Data set on crystals that contain oxygen, with volume per atom and Poisson's ratio

The table lists volume per atom and Poisson's ratio for 9 crystals that contain oxygen, all calculated with PBEsol in VASP.

| crystal | structure | volume per atom (Å³) | Poisson's ratio |
|---|---|---|---|
| ZrTi3O8 | C222 | 12.06 | 0.3811 |
| Ba2TiPbO6 | Amm2 | 14.52 | 0.2538 |
| SrSc2TiO6 | Imm2 | 12.24 | 0.3282 |
| KBrO3 | R3m | 16.64 | 0.2210 |
| SiGeAs2O | Cc | 20.38 | 0.1681 |
| CaCrO4 | I4_1/amd | 13.53 | 0.3314 |
| BaNaZr2O6 | P4/mmm | 14.42 | 0.2898 |
| NbVCO | P3m1 | 9.87 | 0.2909 |
| Mg5HgO6 | P4/mmm | 10.56 | 0.2863 |

A tendency showed between Poisson's ratio and volume per atom: as one rose, the other mostly fell. The comparison of CaCrO4 with Mg5HgO6 ran the other way. With 0.3314 against 0.2863, CaCrO4 had the higher Poisson's ratio, yet its volume per atom of 13.53 Å³ was larger than the 10.56 Å³ of Mg5HgO6. A further case was recorded for ZrTi3O8 and NbVCO. Of the two, ZrTi3O8 had the higher Poisson's ratio, at 0.3811 against 0.2909. Its volume per atom, however, was larger: 12.06 Å³ for ZrTi3O8 against 9.87 Å³ for NbVCO. Although BaNaZr2O6 and NbVCO were close in Poisson's ratio (0.2898, 0.2909), their volume per atom was not: 14.42 Å³ for BaNaZr2O6, 9.87 Å³ for NbVCO.